**Numerical experiment: minimum direct gap, mean nearest-neighbour distance and density of crystals of three elements**

The following table gives the minimum direct gap, mean nearest-neighbour distance and density of 11 crystals of three elements. The values are results of rev-vdW-DF2 calculations carried out in VASP. Only the mean atomic mass is not a computed value. It is given by the formula of each crystal.

| crystal | structure | mean atomic mass (u) | minimum direct gap (eV) | mean nearest-neighbour distance (Å) | density (g/cm³) |
|---|---|---|---|---|---|
| W4Te7Se | P3m1 | 142.3 | 0.67 | 2.707 | 9.52 |
| WTeSe | P-6m2 | 130.1 | 0.65 | 2.644 | 9.43 |
| Pb2SeS | Pmn2_1 | 131.4 | 0.33 | 2.987 | 7.80 |
| Bi2SeO5 | Aem2 | 72.1 | 2.81 | 1.962 | 7.45 |
| HfGeTe4 | Cmc2_1 | 126.9 | 0.26 | 2.758 | 7.18 |
| ZnSnO3 | R-3 | 46.4 | 1.45 | 2.043 | 6.60 |
| WMoS4 | Cm | 68.0 | 1.59 | 2.411 | 6.31 |
| MgHfO3 | P4mm | 50.2 | 2.31 | 2.017 | 6.10 |
| Sn4TeSe3 | Pm | 104.9 | 0.69 | 2.811 | 6.09 |
| Cd2SO4 | P2/c | 45.8 | 2.40 | 1.730 | 4.59 |
| InB5N6 | Cm | 21.1 | 2.82 | 1.513 | 3.95 |

The mean atomic mass and the density broadly go together: crystals whose mean atomic mass is higher mostly have a higher density. The tendency fails for Sn4TeSe3 relative to ZnSnO3: the mean atomic mass is higher for Sn4TeSe3 (104.9 u, as against 46.4 u), whereas the density is lower (6.09 g/cm³, as against 6.60 g/cm³). Density is mean atomic mass over volume per atom, so the larger volume per atom of Sn4TeSe3 (28.609 Å³ against 11.673 Å³ for ZnSnO3) accounts for its lower density, even though its atoms are heavier.